Here 7 single layers that contain bromine are set out with their energy above the bulk and mean nearest-neighbour distance. None of these figures is measured: each was computed with PET-MAD-S 1.6+D3(BJ) in UPET 0.3.1.

| crystal | energy above the bulk (J/m²) | mean nearest-neighbour distance (Å) |
|---|---|---|
| TiBrN | 0.281 | 2.20 |
| As4P3Br3 | 0.256 | 2.48 |
| ZnGeBr6 | 0.217 | 2.52 |
| MgZnBr4 | 0.229 | 2.63 |
| InBr3 | 0.210 | 2.69 |
| Mg2SnBr6 | 0.180 | 2.71 |
| BiSbBr6 | 0.199 | 2.83 |

- Of all the crystals listed, BiSbBr6 has the largest mean nearest-neighbour distance (2.83 Å) and TiBrN the smallest (2.20 Å).
- Crystals with a higher energy above the bulk tend, on the whole, to have a smaller mean nearest-neighbour distance.
- Compare MgZnBr4 with ZnGeBr6. The energy above the bulk of MgZnBr4 is higher (0.229 J/m² against 0.217 J/m²), while its mean nearest-neighbour distance is larger (2.63 Å against 2.52 Å).